## Calculated effective electron mass, effective hole mass, band gap and mean nearest-neighbour distance for crystals that contain fluorine

Here you will find 11 crystals that contain fluorine, each with its effective electron mass, effective hole mass, band gap and mean nearest-neighbour distance as calculated in CP2K 2026.2 at the PBE level.

| crystal | structure | electron mass (mₑ) | hole mass (mₑ) | band gap (eV) | mean nearest-neighbour distance (Å) |
|---|---|---|---|---|---|
| CaF2 | rutile | 0.6 | 4.87 | 6.6 | 2.28 |
| Ca2PbF6 | P-3m1 | 0.7 | 4.53 | 4.8 | 2.40 |
| SrCa2F6 | P-3m1 | 0.5 | 2.63 | 6.8 | 2.39 |
| NaF | rock salt | 0.6 | 2.50 | 6.1 | 2.35 |
| LiAgF2 | Pmn2_1 | 0.7 | 2.39 | 1.2 | 1.99 |
| NaLi2F3 | Immm | 0.7 | 2.37 | 7.2 | 2.06 |
| CaF2 | fluorite | 0.5 | 2.05 | 7.0 | 2.40 |
| GeSn3F8 | C2 | 0.8 | 1.82 | 3.4 | 2.11 |
| PbBIF4 | F-43m | 1.2 | 1.42 | 2.5 | 1.97 |
| Os2P2NF | Pc | 1.1 | 0.73 | 0.4 | 2.04 |
| Bi2Cl5F | I4/mmm | 0.2 | 0.13 | 1.3 | 2.58 |

The largest mean nearest-neighbour distance belongs to Bi2Cl5F, and the smallest to PbBIF4. As a rule, the effective electron mass goes down as the mean nearest-neighbour distance goes up, though not in every case. Ca2PbF6 does not fit this tendency. Its mean nearest-neighbour distance is larger than that of CaF2 (rutile) (2.40 Å against 2.28 Å), yet its effective electron mass is larger (0.7 mₑ against 0.6 mₑ). Although the mean nearest-neighbour distance is almost the same for LiAgF2 and PbBIF4, at 1.99 Å and 1.97 Å, the effective electron mass differs clearly: 0.7 mₑ against 1.2 mₑ.